## The density of states near the Fermi level and surface energy of films that contain carbon

The table lists the density of states near the Fermi level and surface energy of 8 films that contain carbon, calculated with PBEsol in FLEUR MaX-R8.1.

| crystal | crystal structure | film | DOS within 0.2 eV of the Fermi level (states/eV per atom) | surface energy (J/m²) |
|---|---|---|---|---|
| HfC(001) | rock salt | 16.1 Å | 0.13 | 2.0 |
| TiC(001) | rock salt | 12.9 Å | 0.14 | 1.9 |
| ZrHfC2(110) | P4/mmm | 7.0 Å | 0.19 | 1.9 |
| SiC(10-10) | NiAs type | 12.4 Å | 0.36 | 3.3 |
| W6C5(110) | C2/m | 8.7 Å | 0.37 | 2.4 |
| MoC(10-10) | NiAs type | 10.0 Å | 0.39 | 2.5 |
| Nb2C(10-10) | CdI2 type | 8.1 Å | 0.87 | 3.4 |
| Ti2C(11-20) | R-3m | 4.6 Å | 1.20 | 3.2 |

A higher surface energy mostly goes with a higher density of states near the Fermi level. An exception is SiC(10-10): its surface energy is higher than that of MoC(10-10) (3.3 J/m² against 2.5 J/m²), yet its density of states near the Fermi level is lower (0.36 states/eV per atom against 0.39 states/eV per atom).